## Calculated minimum direct gaps for crystals that contain silicon

This entry gives minimum direct gaps for 8 crystals that contain silicon. The values come from PW91 calculations in PySCF. The crystal structures come from an earlier relaxation with PBE. Mean atomic mass comes from the formula alone, not from the calculations.

```json
[
  {"crystal": "Si3N4 (P6_3/m)", "mean atomic mass (u)": 20, "minimum direct gap (eV)": 4.43},
  {"crystal": "SnSiO4 (I4_1/amd)", "mean atomic mass (u)": 35, "minimum direct gap (eV)": 1.79},
  {"crystal": "Si5Ge (P31m)", "mean atomic mass (u)": 36, "minimum direct gap (eV)": 0.81},
  {"crystal": "Si3Ge (P3m1)", "mean atomic mass (u)": 39, "minimum direct gap (eV)": 0.68},
  {"crystal": "Si2Ge3 (R3m)", "mean atomic mass (u)": 55, "minimum direct gap (eV)": 0.48},
  {"crystal": "SiGe (Pmma)", "mean atomic mass (u)": 50, "minimum direct gap (eV)": 0.48},
  {"crystal": "SiGe (wurtzite)", "mean atomic mass (u)": 50, "minimum direct gap (eV)": 0.42},
  {"crystal": "SiGe3 (P-4m2)", "mean atomic mass (u)": 61, "minimum direct gap (eV)": 0.39}
]
```

The largest minimum direct gap is that of Si3N4, at 4.43 eV. The smallest minimum direct gap is that of SiGe3, at 0.39 eV. There is a tendency here. Crystals with a larger minimum direct gap usually have a lower mean atomic mass. Si2Ge3 goes against this: its minimum direct gap is larger than that of SiGe (wurtzite) (0.48 eV against 0.42 eV), yet its mean atomic mass is higher (55 u against 50 u).